### Computed net spin moment per atom, density of states near the Fermi level and degree of spin polarisation near the Fermi level across crystals that contain rhenium

The calculations used rev-vdW-DF2 in VASP and cover 13 crystals that contain rhenium. For each, the table gives the net spin moment per atom, density of states near the Fermi level and degree of spin polarisation near the Fermi level.

| crystal | structure | net moment per atom (μB) | DOS within 0.2 eV of the Fermi level (states/eV per atom) | degree of spin polarisation (%) |
|---|---|---|---|---|
| ReWTeSe3 | P3m1 | 0.05 | 0.54 | 10.8 |
| ZrReSnSe6 | P3m1 | 0.09 | 0.37 | 41.5 |
| PtReSnS6 | P3m1 | 0.09 | 0.27 | 71.0 |
| VReTe2Se2 | P-6m2 | 0.14 | 0.61 | 24.0 |
| ReSnS4 | P3m1 | 0.14 | 0.43 | 71.2 |
| NbReTe4 | P3m1 | 0.14 | 0.74 | 29.9 |
| ReSnSe4 | P3m1 | 0.15 | 0.50 | 53.6 |
| VReTe2S2 | P-6m2 | 0.15 | 0.66 | 18.4 |
| PdReSe2S2 | P3m1 | 0.15 | 0.59 | 67.0 |
| PtReSe4 | P3m1 | 0.15 | 0.55 | 77.5 |
| HfReTe4 | P3m1 | 0.16 | 0.60 | 45.2 |
| VReSe4 | P-6m2 | 0.16 | 0.76 | 7.4 |
| FeReSe2S2 | P3m1 | 0.23 | 0.87 | 37.0 |

Across the table, the density of states near the Fermi level spans from 0.27 states/eV per atom for PtReSnS6 up to 0.87 states/eV per atom for FeReSe2S2. A higher density of states near the Fermi level generally goes with a larger net spin moment per atom, although not in every case. The tendency does not hold for VReTe2Se2 and ReSnSe4. Although VReTe2Se2 has a higher density of states near the Fermi level, 0.61 states/eV per atom compared with 0.50 states/eV per atom, its net spin moment per atom of 0.14 μB is smaller than the 0.15 μB of ReSnSe4. ReWTeSe3 and PtReSe4 match closely in density of states near the Fermi level (0.54 states/eV per atom, 0.55 states/eV per atom) but not in net spin moment per atom (0.05 μB, 0.15 μB).